Table of elastic constant C44, Young's modulus, lattice parameter a and bulk modulus for crystals of space group P6_3/mmc that contain carbon

Here are 8 crystals of space group P6_3/mmc that contain carbon with their elastic constant C44, Young's modulus, lattice parameter a and bulk modulus. The values come from PET-OMat-S calculations run in UPET 0.3.1.

```json
[
  {"crystal": "CrMoC2", "C44 (GPa)": 280, "Young's modulus (GPa)": 582.3, "a (Å)": 2.816, "bulk modulus (GPa)": 348.6},
  {"crystal": "ScTaC2", "C44 (GPa)": 113, "Young's modulus (GPa)": 306.0, "a (Å)": 3.220, "bulk modulus (GPa)": 218.6},
  {"crystal": "Ti2TaAlC2", "C44 (GPa)": 121, "Young's modulus (GPa)": 295.4, "a (Å)": 3.112, "bulk modulus (GPa)": 167.8},
  {"crystal": "Ti2TaCrC2", "C44 (GPa)": 86, "Young's modulus (GPa)": 281.2, "a (Å)": 3.082, "bulk modulus (GPa)": 234.2},
  {"crystal": "ScGa3C3", "C44 (GPa)": 98, "Young's modulus (GPa)": 265.4, "a (Å)": 3.395, "bulk modulus (GPa)": 143.4},
  {"crystal": "Nb2GaC", "C44 (GPa)": 125, "Young's modulus (GPa)": 244.8, "a (Å)": 3.171, "bulk modulus (GPa)": 173.8},
  {"crystal": "Zr2RuC", "C44 (GPa)": 38, "Young's modulus (GPa)": 158.1, "a (Å)": 3.256, "bulk modulus (GPa)": 160.1},
  {"crystal": "Fe3GeC2", "C44 (GPa)": 17, "Young's modulus (GPa)": 105.2, "a (Å)": 2.957, "bulk modulus (GPa)": 176.1}
]
```

The highest elastic constant C44 belongs to CrMoC2 (280 GPa), the lowest to Fe3GeC2 (17 GPa). On the whole, elastic constant C44 goes up with Young's modulus: where the Young's modulus is higher, the elastic constant C44 tends to be higher too. This does not hold for ScTaC2 and Nb2GaC, though: the Young's modulus of ScTaC2 is higher (306.0 GPa compared with 244.8 GPa), yet its elastic constant C44 is lower than that of Nb2GaC (113 GPa compared with 125 GPa).